Let's start with the table. It has 9 single layers, and the band gap and electron affinity for each come from calculations with rev-vdW-DF2 in VASP.

| crystal | band gap (eV) | electron affinity (eV) |
|---|---|---|
| InB2N3 | 3.008 | 2.41 |
| GeAs | 1.367 | 3.99 |
| In2SeS | 1.621 | 4.73 |
| CdI2 | 2.343 | 4.12 |
| Sc2Ge2S5 | 1.060 | 5.18 |
| SiC | 2.505 | 2.66 |
| Si3H | 0.896 | 3.92 |
| W3Se4S2 | 1.674 | 3.80 |
| Mg2H2O3 | 2.401 | 1.57 |

Now compare band gap with electron affinity: crystals with a larger band gap mostly have a smaller electron affinity. If you compare In2SeS with Si3H, it goes against the trend. In2SeS has the larger band gap (1.621 eV against 0.896 eV), and still its electron affinity (4.73 eV) is larger than that of Si3H (3.92 eV). The band gap spans from 0.896 eV for Si3H up to 3.008 eV for InB2N3.